Results for crystals that contain fluorine: elastic constant C13, longitudinal speed of sound and bulk modulus

Entries: 8 crystals that contain fluorine. Columns: elastic constant C13, longitudinal speed of sound and bulk modulus, as calculated with WC in SIESTA 5.4.2.

| crystal | structure | C13 (GPa) | longitudinal speed of sound (km/s) | bulk modulus (GPa) |
|---|---|---|---|---|
| LuTeF | R-3m | 30.96 | 3.50 | 65.66 |
| BaPbF6 | R-3m | 31.30 | 3.73 | 55.32 |
| Li2ZrF6 | P-31m | 42.81 | 5.55 | 59.76 |
| Li2NbF6 | P-31m | 44.17 | 5.28 | 58.04 |
| Li2HfF6 | P-31m | 44.20 | 4.75 | 62.10 |
| CaCdPF | P4/nmm | 44.25 | 4.74 | 65.75 |
| CaPbF4 | R-3m | 70.68 | 4.56 | 86.36 |
| AlF3 | ReO3 type | 90.41 | 8.95 | 125.84 |

The bulk modulus ranges from 55.32 GPa for BaPbF6 to 125.84 GPa for AlF3. As a rule, though not without exceptions, a crystal with a higher bulk modulus also has a higher elastic constant C13. LuTeF and Li2NbF6 run against this: LuTeF has the higher bulk modulus (65.66 GPa against 58.04 GPa), yet its elastic constant C13 is lower, 30.96 GPa against 44.17 GPa.